# Summary of density of states near the Fermi level and work function across films that contain titanium

This table holds density of states near the Fermi level and work function of 11 films that contain titanium, each computed with r2SCAN using the unnamed code. Before these runs, all structures were relaxed using PBEsol.

| crystal | crystal structure | film | DOS within 0.2 eV of the Fermi level (states/eV per atom) | work function (eV) |
|---|---|---|---|---|
| TiNbO4(100) | I-4m2 | 5.9 Å | 0.3 | 3.45 |
| TiTaCN(11-20) | R3m | 9.2 Å | 0.3 | 3.54 |
| Ti4C3N(11-20) | R-3m | 6.0 Å | 0.4 | 3.48 |
| Ti2VCN2(11-20) | P3m1 | 4.4 Å | 0.5 | 3.60 |
| HfTiSi4(110) | F222 | 8.4 Å | 0.5 | 4.11 |
| TiNbGe4(110) | F222 | 4.3 Å | 0.6 | 4.39 |
| ZrHfTi2N2(100) | Cmmm | 7.0 Å | 0.6 | 3.61 |
| TiAlMoC(11-20) | P-3m1 | 4.5 Å | 0.6 | 3.82 |
| TiW2(100) | Fmmm | 7.8 Å | 0.8 | 4.01 |
| TiIrSi2(100) | Pmn2_1 | 3.9 Å | 0.9 | 4.76 |
| TiMo(100) | Cmmm | 6.3 Å | 1.4 | 3.61 |

The work function of Ti2VCN2(11-20) is 3.60 eV, that of TiMo(100) is 3.61 eV, nearly the same. The density of states near the Fermi level is 0.5 states/eV per atom for Ti2VCN2(11-20) but 1.4 states/eV per atom for TiMo(100). As a rule, though not without exceptions, a crystal with a larger work function also has a higher density of states near the Fermi level. Not every pair follows this. For TiNbGe4(110) the work function is 4.39 eV, for TiMo(100) it is 3.61 eV, yet the density of states near the Fermi level of TiNbGe4(110), at 0.6 states/eV per atom, is lower than the 1.4 states/eV per atom of TiMo(100). A further exception: HfTiSi4(110) has the larger work function (4.11 eV against 3.61 eV), yet its density of states near the Fermi level is lower than that of ZrHfTi2N2(100) (0.5 states/eV per atom against 0.6 states/eV per atom). Mean density of states near the Fermi level: 0.5 states/eV per atom for the 4 crystals that contain carbon, 0.7 states/eV per atom for the rest.